Calculations with r2SCAN+D3(BJ) in GPAW supply the mean nearest-neighbour distance and band gap of the 13 crystals that contain aluminium gathered in the following table. Mean atomic masses are taken from the formula rather than from the calculations.

```
crystal	structure	mean atomic mass (u)	mean nearest-neighbour distance (Å)	band gap (eV)
AlInSbAs	Pmm2	85	2.57	0.65
Li2AlGaC2	P-4m2	22	2.12	1.26
LiAlC	half-Heusler	15	2.12	1.20
AlInBiAs	R3m	106	2.57	0.00
Al2AsP	P-4m2	40	2.39	1.58
Al3As2P	I-4m2	44	2.41	1.80
NbAlAs2Cl2	P2/m	57	2.52	0.00
Al4As3P	I-42m	45	2.40	1.70
AlSe	P6_3mc	53	2.44	1.47
AlN	NiAs type	20	2.03	5.72
AlIn3As4	Pmm2	84	2.54	0.69
BaAl4	I4/mmm	49	2.86	0.00
GaAlAs2	P4/mmm	62	2.64	0.00
```

Where the mean atomic mass is higher, the mean nearest-neighbour distance is usually larger too. For AlIn3As4, the mean atomic mass of 84 u exceeds the 49 u of BaAl4, yet its mean nearest-neighbour distance is smaller, 2.54 Å against 2.86 Å, contrary to the trend.